Cerium-doped crystals, calculated change in volume per atom and gap between filled and empty levels

For 8 cerium-doped crystals, the change in volume per atom and gap between filled and empty levels were calculated at the r2SCAN level in the unnamed code. The results are tabulated below.

| crystal | crystal structure | defect | change in volume (%) | gap between filled and empty levels (eV) |
|---|---|---|---|---|
| Y2O3 | Ia-3 | Ce-doped, cell of 40 atoms | 1.010 | 0.866 |
| SrTiO3 | cubic perovskite | Ce-doped, cell of 40 atoms | 5.319 | 2.278 |
| Al2O3 | Pbcn | Ce-doped, cell of 40 atoms | 5.595 | 1.119 |
| HfO2 | P2_1/c | Ce-doped, cell of 24 atoms | 3.261 | 2.283 |
| Ta2O5 | C2/c | Ce-doped, cell of 42 atoms | 2.626 | 0.025 |
| TiO2 | P4_2/mnm | Ce-doped, cell of 24 atoms | 8.309 | 2.081 |
| ZrO2 | P2_1/c | Ce-doped, cell of 24 atoms | 3.016 | 2.327 |
| CaF2 | fluorite | Ce-doped, cell of 24 atoms | 4.082 | 0.000 |

The upper end of the change in volume per atom range was 8.309 %, for Ce-doped TiO2. The lower end was 1.010 %, for Ce-doped Y2O3. No clear relation between the gap between filled and empty levels and the change in volume per atom was found in this table.